### Crystals of space group P2_1/c: calculated band gaps

We report the band gaps of 10 crystals of space group P2_1/c, calculated at the HSE06 level with VASP. The crystal structures were relaxed beforehand with r2SCAN. The mean atomic mass comes from the formula alone and needs no calculation.

| crystal | band gap (eV) | mean atomic mass (u) |
|---|---|---|
| ZrO2 | 5.229 | 41.1 |
| Na2CuF4 | 4.959 | 26.5 |
| LaTaO4 | 4.216 | 64.0 |
| Cd2SiGeO6 | 3.683 | 42.2 |
| Ba2Bi2O5 | 2.935 | 85.8 |
| ZrS2 | 1.502 | 51.8 |
| HfSe2 | 1.233 | 112.1 |
| ZrSe2 | 1.034 | 83.1 |
| RhAs2 | 0.726 | 84.3 |
| AuP2 | 0.555 | 86.3 |

The band gap ranges from 0.555 eV for AuP2 to 5.229 eV for ZrO2. Crystals with a larger band gap tend to have a lower mean atomic mass. An exception appears for Ba2Bi2O5 and ZrSe2, where Ba2Bi2O5 has the larger band gap (2.935 eV against 1.034 eV) but a higher mean atomic mass (85.8 u against 83.1 u).